We calculated the band gap, ionisation energy and electron affinity for 13 films that contain aluminium and collected the results in the table below. The method was PBEsol+D3, and the program was GPAW. As a first step, done beforehand, the crystal structures had been relaxed with PBEsol.

| crystal | crystal structure | film | band gap (eV) | ionisation energy (eV) | electron affinity (eV) |
|---|---|---|---|---|---|
| Al5GaN6(10-10) | P31m | 14.1 Å | 2.99 | 5.92 | 2.931 |
| AlGaInAs3(100) | Imm2 | 4.1 Å | 1.44 | 5.20 | 3.756 |
| Al4SbAs3(10-10) | – | 14 Å, Sb at the surface | 0.65 | 4.50 | 3.849 |
| Al4As3N(10-10) | – | 14 Å, N at the surface | 0.91 | 4.83 | 3.917 |
| AlAs(10-10) | – | 14 Å, As at the surface | 1.40 | 5.36 | 3.961 |
| AlGa2In3As3P3(010) | Cm | 18.3 Å | 0.79 | 4.80 | 4.008 |
| AlGaInN3(100) | P2_1 | 9.8 Å | 1.38 | 5.49 | 4.107 |
| Al2BAs2P(010) | – | 11 Å, P at the surface | 0.58 | 4.70 | 4.117 |
| AlGaAsP(010) | Pmc2_1 | 20.4 Å | 0.95 | 5.17 | 4.222 |
| Al3Sb2P(100) | Imm2 | 10.5 Å | 0.60 | 5.14 | 4.541 |
| AlInO3(10-10) | P6_3/mmc | 5.6 Å | 1.55 | 6.15 | 4.601 |
| AlGaAsN(11-20) | P3m1 | 5.3 Å | 0.49 | 5.10 | 4.610 |
| AlGaS3(100) | C2/m | 22.7 Å | 0.70 | 6.10 | 5.397 |

The band gap was largest for Al5GaN6(10-10) at 2.99 eV and smallest for AlGaAsN(11-20) at 0.49 eV. The band gap and the ionisation energy tended to move together. Crystals whose band gap was larger mostly had an ionisation energy that was higher. The trend did not hold for every pair. AlGaInAs3(100) had the larger band gap (1.44 eV against 0.70 eV), yet its ionisation energy (5.20 eV) was lower than that of AlGaS3(100) (6.10 eV).